UPET 0.3.1 calculations at the PET-OMat-S level gave the density, elastic constant C33 and maximum zone-centre phonon frequency without LO shift of the 13 crystals of space group R-3m listed here.

```
crystal	density (g/cm³)	C33 (GPa)	max. phonon at Γ, no LO shift (cm⁻¹)
Ca3Gd2Mg3	3.263	55.8	225.6
NaAsSe2	4.482	57.2	215.4
FeRuSi4	5.278	243.2	345.5
NaHgBr2	5.299	30.0	129.5
TiNbAl2Ni4	6.806	272.6	309.2
Zr4VN5	7.015	384.1	520.5
CoPdSe2	7.221	274.8	269.0
Mn2GaAg4Sn	8.596	148.3	164.4
Al2Ni5Pt	9.361	324.5	305.3
MnFe2Ni12Pt	9.714	347.6	293.0
Ni4PdPt	11.099	354.5	241.8
Ta4Nb3C7	11.389	479.8	644.2
Ru3W2	15.009	482.5	182.0
```

Crystals with a higher density mostly have a higher elastic constant C33. One exception: Al2Ni5Pt has a higher density than Zr4VN5 (9.361 g/cm³ against 7.015 g/cm³), while its elastic constant C33 is lower (324.5 GPa against 384.1 GPa). These results do not establish that each crystal can be made, and some of them exist only on paper.